Listed below are the minimum direct gap, effective hole mass, density and lattice parameter a of 8 crystals with the half-Heusler structure, as calculated with rSCAN in GPAW.

| crystal | minimum direct gap (eV) | hole mass (mₑ) | density (g/cm³) | a (Å) |
|---|---|---|---|---|
| HfRhBi | 0.593 | 0.2 | 12.509 | 6.3856 |
| HfRhP | 1.211 | 0.3 | 9.908 | 5.9383 |
| ScNiSb | 1.382 | 0.3 | 6.691 | 6.0709 |
| TiPdGe | 1.589 | 0.8 | 7.295 | 5.9117 |
| TiNiGe | 1.628 | 0.8 | 6.735 | 5.6117 |
| TiPtGe | 1.948 | 0.6 | 9.982 | 5.9439 |
| TaIrGe | 1.960 | 0.7 | 13.859 | 5.9782 |
| NaLiS | 3.666 | 0.9 | 1.746 | 6.1783 |

A larger effective hole mass usually goes with a larger minimum direct gap in this table, with some exceptions. One exception is TiPdGe: its effective hole mass is larger than that of TiPtGe (0.8 mₑ against 0.6 mₑ), yet its minimum direct gap is smaller, at 1.589 eV against 1.948 eV.